The table below lists the volume per atom, formation energy and density of 14 crystals of three elements, which I calculated with PBE in Quantum ESPRESSO. Unlike the other values, the mean atomic mass follows from the chemical formula and not from the calculations.

\begin{tabular}{lrrrrr}
\hline
crystal & structure & volume per atom (Å³) & mean atomic mass (u) & formation energy (eV/atom) & density (g/cm³) \\
\hline
CrW2O9 & Cmmm & 14.60 & 46.97 & -1.796 & 5.3 \\
CrW2N3 & P-6m2 & 9.87 & 76.95 & -0.235 & 13.0 \\
Ta2Nb3N5 & Amm2 & 10.93 & 71.07 & -1.166 & 10.8 \\
LiAg2Pb & Heusler & 20.10 & 107.47 & -0.126 & 8.9 \\
Sr2LaIn & Heusler & 38.25 & 107.24 & 0.032 & 4.7 \\
Hf3SnO8 & Amm2 & 11.49 & 65.18 & -2.979 & 9.4 \\
NaLiSe2 & P6\_3/mmc & 23.39 & 46.97 & -0.842 & 3.3 \\
HfSi3O8 & P2 & 8.90 & 32.56 & -2.677 & 6.1 \\
PtWMo2 & P4/mmm & 15.65 & 142.71 & -0.066 & 15.1 \\
Hf2TiN2 & R3m & 13.15 & 86.57 & -1.448 & 10.9 \\
CsPbI3 & P4/mbm & 50.79 & 144.16 & -1.163 & 4.7 \\
YZr3B8 & P6/mmm & 10.68 & 37.42 & -0.899 & 5.8 \\
In5Sb2As3 & Imm2 & 32.19 & 104.24 & -0.180 & 5.4 \\
MgZn2O3 & Cmc2\_1 & 12.28 & 33.84 & -1.823 & 4.6 \\
\hline
\end{tabular}

If I compare two crystals from the table, the one with the higher mean atomic mass more often than not has the larger volume per atom. Compare CrW2N3 and MgZn2O3. The mean atomic mass is 76.95 u for CrW2N3 and 33.84 u for MgZn2O3, the volume per atom 9.87 Å³ and 12.28 Å³. Here the crystal with the higher mean atomic mass has the smaller volume per atom, contrary to the trend. Likewise, Hf2TiN2 has a higher mean atomic mass than NaLiSe2, at 86.57 u compared with 46.97 u, while its volume per atom, 13.15 Å³, is smaller than that of NaLiSe2, which is 23.39 Å³. The volume per atom ranges from 8.90 Å³ for HfSi3O8 up to 50.79 Å³ for CsPbI3. I would single out LiAg2Pb and Sr2LaIn: close in mean atomic mass (107.47 u, 107.24 u), clearly apart in volume per atom (20.10 Å³, 38.25 Å³).

I expect the volumes from PBE to be slightly too large, and the densities correspondingly slightly too low.